Table of substitution energy and change in volume per atom for point defects in crystals that contain germanium

For 13 point defects in crystals that contain germanium I computed substitution energy and change in volume per atom at the PBEsol level in GPAW. The table gives the values.

```
crystal      crystal structure                                                               defect  substitution energy (eV)  change in volume (%)
CdGeP2                   I-42d                                           Te-doped, cell of 32 atoms                      0.95                  2.79
ZrHfGe2O8                I-4m2                                           In-doped, cell of 36 atoms                      4.19                  2.22
Si2Ge3C                     Cm                                           Bi-doped, cell of 36 atoms                      1.68                  2.13
Ti4Pt4SiGe3               Amm2                                           Zr-doped, cell of 24 atoms                     -0.23                  1.45
SiGe3                     P3m1                                           In-doped, cell of 32 atoms                      0.76                  1.28
SiGe                        Cm                                           Al-doped, cell of 36 atoms                      0.59                  0.64
Si2GeSn                  P-4m2    Bi-doped, +2% biaxial strain in the (001) plane, cell of 32 atoms                      1.00                  0.37
Si5Ge3                    Pmm2  Sb-doped, +1.5% biaxial strain in the (001) plane, cell of 32 atoms                      0.85                  0.27
Si5Ge9                     R3m                                           Al-doped, cell of 42 atoms                      0.42                  0.19
Si3Ge                       R3                                           Ga-doped, cell of 24 atoms                      0.50                  0.08
Mg2Ge             antifluorite                                           As-doped, cell of 24 atoms                     -0.49                 -0.02
Si3Ge2SnC2                Pmm2     P-doped, +3% biaxial strain in the (001) plane, cell of 32 atoms                     -0.17                 -0.60
Si5Ge2C                   Pmm2                                            P-doped, cell of 32 atoms                      0.24                 -1.09
```

The largest value of change in volume per atom in this set, 2.79 %, is that of Te-doped CdGeP2. The smallest, -1.09 %, is that of P-doped Si5Ge2C. Sorting by change in volume per atom shows a tendency: the crystals with a larger change in volume per atom mostly have a higher substitution energy. An exception is Zr-doped Ti4Pt4SiGe3: its change in volume per atom (1.45 %) is larger than that of Sb-doped Si5Ge3 (0.27 %), yet its substitution energy (-0.23 eV) is lower than that of Sb-doped Si5Ge3 (0.85 eV). For the 10 crystals that contain silicon, the change in volume per atom averages 0.47 %. For all other crystals in the table it averages 1.66 %.

The pure elements serve as the source and sink of exchanged atoms, and the defects are neutral.